### Band gap and ionisation energy of films that contain selenium

We now look at 9 films that contain selenium. Their band gap and ionisation energy, as given below, come from LAK calculations carried out in VASP 6.6.1. All structures had first been relaxed with LDA, and the calculations were then done on those structures.

```
crystal,crystal structure,film,band gap (eV),ionisation energy (eV)
PbSe(110),–,"15 Å, Pb at the surface",0.542,4.52
Bi3SbTe5Se(010),Cm,8.6 Å,0.481,4.64
Sn2Pb5Se7(110),–,"15 Å, Sn at the surface",0.481,4.83
CdPbTeSe(11-20),R3m,8.5 Å,1.301,4.86
Ge3Se2O4(101),–,"7 Å, Se at the surface",1.162,5.49
Zn2TeSe(11-20),P3m1,8.2 Å,2.682,5.68
CdSe(10-10),wurtzite,14.8 Å,1.774,5.92
Zn3Cd2Se2S3(11-20),R3m,3.9 Å,2.881,6.19
BeSe(110),zinc blende,9.0 Å,3.018,6.30
```

Averaged over the 3 crystals that contain lead, the band gap is 0.775 eV, compared with 2.000 eV for the remaining crystals. There is a general tendency for the ionisation energy to be higher in crystals whose band gap is larger. Not every pair follows this. Although PbSe(110) has a larger band gap than Sn2Pb5Se7(110) (0.542 eV against 0.481 eV), its ionisation energy is lower (4.52 eV against 4.83 eV).